**Films that contain zinc: surface energy, electron affinity, ionisation energy and minimum direct gap**

Below are the surface energy, electron affinity, ionisation energy and minimum direct gap of 11 films that contain zinc. All values come from r2SCAN calculations run in VASP.

```
crystal               crystal structure    film  surface energy (J/m²)  electron affinity (eV)  ionisation energy (eV)  minimum direct gap (eV)
ZnO(110)                      rock salt   6.0 Å                    1.7                     4.9                    5.33                      0.5
Zn4HgTe5(11-20)                     R3m   8.7 Å                    0.3                     3.6                    5.40                      1.8
MgZnO2(010)                        C2/m   7.5 Å                    2.1                     3.6                    4.91                      1.4
ZnS(001)                       P4_2/mnm  11.4 Å                    0.6                     3.3                    6.31                      3.0
Zn5SeS4(100)                       Imm2   7.7 Å                    0.5                     3.4                    6.25                      2.9
Ca2ZnN2(100)                     I4/mmm   3.6 Å                    1.0                     1.3                    1.90                      0.6
ZnHg2TeS2(100)                     Imm2   8.6 Å                    0.2                     4.3                    5.75                      1.5
Zn2CdHg3Te6(010)                     Cm  13.4 Å                    0.2                     4.1                    5.35                      1.3
Mg2Zn2SeS3(11-20)                  P3m1   5.9 Å                    0.6                     3.0                    6.15                      3.2
BaZn2P2(100)                     I4/mmm   7.9 Å                    0.8                     3.3                    3.93                      0.6
Zn2CdHg3Se3S3(10-10)               P31m  12.4 Å                    0.3                     4.6                    5.92                      1.3
```

At 3.2 eV, the minimum direct gap of Mg2Zn2SeS3(11-20) is the largest in the table. The smallest is that of ZnO(110), at 0.5 eV. Where the ionisation energy is higher, the minimum direct gap is mostly larger too. Zn2CdHg3Se3S3(10-10) departs from this pattern relative to Zn4HgTe5(11-20). Its ionisation energy is higher, 5.92 eV against 5.40 eV, while its minimum direct gap is smaller, 1.3 eV against 1.8 eV. Averaged over the 5 crystals that contain sulfur, the minimum direct gap is 2.4 eV. For the rest it is 1.0 eV. ZnO(110) and Zn4HgTe5(11-20) show that a similar ionisation energy need not mean a similar minimum direct gap. The ionisation energies are 5.33 eV and 5.40 eV, the minimum direct gaps 0.5 eV and 1.8 eV.